This table holds the lattice parameter a and formation energy of 13 crystals of space group Pmmm that contain carbon. The numbers come from PBE calculations run in VASP 6.6.1. Note the difference: the mean atomic mass is not computed. It is fixed by the formula.

<table>
<tr><th>crystal</th><th>a (Å)</th><th>mean atomic mass (u)</th><th>formation energy (eV/atom)</th></tr>
<tr><td>In2Pt10CS</td><td>4.14</td><td>158.9</td><td>0.02</td></tr>
<tr><td>In2Pt10SeC</td><td>4.14</td><td>162.2</td><td>0.03</td></tr>
<tr><td>ZrHf3PC3</td><td>3.37</td><td>86.7</td><td>−0.95</td></tr>
<tr><td>HfWSiC</td><td>3.34</td><td>100.6</td><td>0.36</td></tr>
<tr><td>ZrTa3C4</td><td>3.20</td><td>85.3</td><td>−0.73</td></tr>
<tr><td>HfTa3C4</td><td>3.19</td><td>96.2</td><td>−0.76</td></tr>
<tr><td>TiTa7C8</td><td>3.15</td><td>88.2</td><td>−0.70</td></tr>
<tr><td>TiTa3C4</td><td>3.15</td><td>79.8</td><td>−0.75</td></tr>
<tr><td>Ta2CN</td><td>3.14</td><td>97.0</td><td>−0.77</td></tr>
<tr><td>Nb8C3N5</td><td>3.14</td><td>53.1</td><td>−0.88</td></tr>
<tr><td>ZrTi2VC4</td><td>3.10</td><td>35.7</td><td>−0.73</td></tr>
<tr><td>TiCrCN</td><td>2.98</td><td>31.5</td><td>−0.73</td></tr>
<tr><td>Cu3CS</td><td>2.67</td><td>46.9</td><td>0.57</td></tr>
</table>

Going down a group gives this series: TiTa3C4 3.15 Å, ZrTa3C4 3.20 Å, HfTa3C4 3.19 Å. The lattice parameter a shows no steady rise or fall. Compare the mean atomic mass and lattice parameter a columns. Mostly, where the mean atomic mass is higher, the lattice parameter a is larger too. Compare Ta2CN (mean atomic mass 97.0 u, lattice parameter a 3.14 Å) with ZrTa3C4 (mean atomic mass 85.3 u, lattice parameter a 3.20 Å). Ta2CN has the higher mean atomic mass, yet the smaller lattice parameter a.